### Crystals of space group I-42d and their calculated band gap and effective electron mass

For 6 crystals of space group I-42d, the band gap and effective electron mass listed in the table are results of calculations carried out with Quantum ESPRESSO at the LDA level. All crystals were first relaxed at the PBEsol level, and these structures were then used throughout. The mean atomic mass given in the table is not a calculated result but follows directly from the chemical formula. It is well known that LDA tends to give band gaps smaller than those measured.

```
crystal  band gap (eV)  electron mass (mₑ)  mean atomic mass (u)
Zn2SiO4            2.7               0.335                 31.83
SiO2               5.6               0.553                 20.03
GeO2               3.7               0.486                 34.88
MgZnO2             2.0               0.273                 30.42
InBN2              1.9               0.350                 38.41
ScInN2             1.9               0.466                 46.95
```

The data suggest that the band gap is generally smaller in crystals whose mean atomic mass is higher. One pair that goes against it is GeO2 and MgZnO2. Although GeO2 has the higher mean atomic mass, 34.88 u compared with 30.42 u, its band gap of 3.7 eV is larger than the 2.0 eV of MgZnO2.